Surface energy and band gap across films with (010) faces that contain indium, as calculated

CP2K calculations at the PBEsol level supplied the surface energy and band gap of the 6 films with (010) faces that contain indium collected here.

| crystal | crystal structure | film | surface energy (J/m²) | band gap (eV) |
|---|---|---|---|---|
| Ga2In2SbAs3(010) | Cm | 10.6 Å | 0.48 | 0.6 |
| In3Sb2P(010) | Imm2 | 6.7 Å | 0.49 | 0.3 |
| In6SbAs5(010) | Cm | 19.6 Å | 0.54 | 0.2 |
| AlIn2As2P(010) | Imm2 | 12.5 Å | 0.56 | 1.0 |
| AlIn3As2P2(010) | Cm | 10.4 Å | 0.64 | 0.9 |
| BaAl2In2(010) | Imm2 | 7.1 Å | 0.72 | 0.0 |

The highest surface energy in the table belongs to BaAl2In2(010), at 0.72 J/m², and the lowest surface energy to Ga2In2SbAs3(010), at 0.48 J/m². Knowing the surface energy of a crystal here says little about its band gap.